PBEsol calculations in GPAW give the mean nearest-neighbour distance, band gap, electron affinity and surface energy shown below for 7 films with (110) faces that contain bromine.

```
crystal	crystal structure	film	mean nearest-neighbour distance (Å)	band gap (eV)	electron affinity (eV)	surface energy (J/m²)
CsBrF(110)	I4/mmm	12.1 Å	2.571	2.63	3.0	0.1
CuBr(110)	zinc blende	4.0 Å	2.343	1.44	3.2	0.1
NaBr(110)	rock salt	4.2 Å	2.789	3.96	2.2	0.2
CsBr(110)	CsCl type	9.0 Å	3.643	3.87	1.3	0.2
RbBr(110)	rock salt	9.7 Å	3.327	3.83	1.7	0.2
Na2BrCl(110)	P4/mmm	14.4 Å	2.841	4.58	2.0	0.1
Rb2IBr(110)	P4/mmm	17.7 Å	3.478	3.99	1.7	0.1
```

Broadly, a crystal with a larger electron affinity has a smaller mean nearest-neighbour distance. Of all entries, CuBr(110) has the largest electron affinity, at 3.2 eV, and CsBr(110) the smallest, at 1.3 eV.